### Electronic permittivity, elastic constant C13 and density for a set of crystals of space group I-42m that contain oxygen

In this exercise we examine 8 crystals of space group I-42m that contain oxygen. The table reports their electronic permittivity, elastic constant C13 and density, each calculated with PBEsol as implemented in VASP 6.6.1. Calculations of this kind leave open whether every one of these crystals can be made, and some of them exist only on paper.

```json
[
  {"crystal": "BaSrHf2O6", "electronic relative permittivity": 4.593, "C13 (GPa)": 97.18, "density (g/cm³)": 8.09},
  {"crystal": "CaLi2PbO4", "electronic relative permittivity": 4.658, "C13 (GPa)": 46.54, "density (g/cm³)": 5.51},
  {"crystal": "Cs3TaO8", "electronic relative permittivity": 2.982, "C13 (GPa)": 15.67, "density (g/cm³)": 5.27},
  {"crystal": "CaZn3O4", "electronic relative permittivity": 4.401, "C13 (GPa)": 115.60, "density (g/cm³)": 4.81},
  {"crystal": "Rb3TaO8", "electronic relative permittivity": 2.787, "C13 (GPa)": 15.29, "density (g/cm³)": 4.73},
  {"crystal": "Rb2KTaO8", "electronic relative permittivity": 2.773, "C13 (GPa)": 17.00, "density (g/cm³)": 4.49},
  {"crystal": "KLi2AsO4", "electronic relative permittivity": 2.873, "C13 (GPa)": 35.07, "density (g/cm³)": 3.21},
  {"crystal": "Li3PO4", "electronic relative permittivity": 2.590, "C13 (GPa)": 62.65, "density (g/cm³)": 2.50}
]
```

Of the crystals in the table, BaSrHf2O6 has the highest density, at 8.09 g/cm³, and Li3PO4 the lowest, at 2.50 g/cm³. On the whole, crystals with a higher electronic permittivity also have a higher density.

One exception is CaLi2PbO4. Its electronic permittivity of 4.658 exceeds the 4.593 of BaSrHf2O6, while its density, at 5.51 g/cm³, is lower than that of BaSrHf2O6, at 8.09 g/cm³. If we separate the 3 crystals that contain lithium from the rest, we find a mean density of 3.74 g/cm³ for them and of 5.48 g/cm³ for the others. A comparison of BaSrHf2O6 and CaLi2PbO4 is instructive. Their electronic permittivities nearly coincide, at 4.593 and 4.658, while their densities are 8.09 g/cm³ and 5.51 g/cm³.